The table lists the elastic constant C11 and volume per atom of 11 crystals that contain aluminium, calculated with MACE-MPA-0 in MACE.

| crystal | structure | C11 (GPa) | volume per atom (Å³) |
|---|---|---|---|
| Ta6AlSiC4 | P-6m2 | 448.42 | 12.933 |
| Nb4AlN5 | R-3m | 402.74 | 10.492 |
| ScTa2AlO8 | I-4 | 361.38 | 10.513 |
| Mn2AlInCo4 | R-3m | 300.03 | 12.623 |
| La2ScAlO6 | R-3 | 295.78 | 12.248 |
| Al3Pt4Ir | P3m1 | 253.49 | 14.928 |
| AlInNi2 | P4/mmm | 233.83 | 13.905 |
| Al4CoPt | I422 | 200.03 | 15.124 |
| AlCo3 | Cu3Au type | 185.43 | 11.338 |
| Al3GaIn3P7 | R3m | 136.93 | 23.181 |
| Al3Ga2SbAs4 | R3m | 117.42 | 24.527 |

Crystals with a higher elastic constant C11 generally had a smaller volume per atom, although the trend was not strict. For Ta6AlSiC4 and AlCo3, the relation was reversed: Ta6AlSiC4 had the higher elastic constant C11 (448.42 GPa, compared with 185.43 GPa), yet its volume per atom (12.933 Å³) was larger than that of AlCo3 (11.338 Å³). With 448.42 GPa, Ta6AlSiC4 showed the highest elastic constant C11 of all entries. At the other end, the elastic constant C11 of Al3Ga2SbAs4 was 117.42 GPa.